Given below are effective hole mass and effective electron mass of 8 crystals of space group P-3m1, as calculated with r2SCAN+rVV10 using VASP. The geometries used here come from an earlier relaxation with r2SCAN. The mean atomic mass is not a calculated result. It follows from the formula.

| crystal | hole mass (mₑ) | mean atomic mass (u) | electron mass (mₑ) |
|---|---|---|---|
| LaScAl2O6 | 1.72 | 33 | 2.3 |
| Hf2TiO6 | 0.70 | 56 | 2.2 |
| ZrHf2O6 | 0.71 | 60 | 1.1 |
| La2ScAl3O9 | 0.80 | 37 | 0.9 |
| Ba3MgNb2O9 | 1.30 | 51 | 0.8 |
| Hf2SnO6 | 0.96 | 64 | 0.6 |
| La2YAl3O9 | 0.85 | 39 | 0.5 |
| La2LuAl3O9 | 0.85 | 45 | 0.5 |

In this table, the mean atomic mass does not follow the effective electron mass in any clear way. Calculations of this kind do not show whether all of these crystals can be made. Some exist only on paper.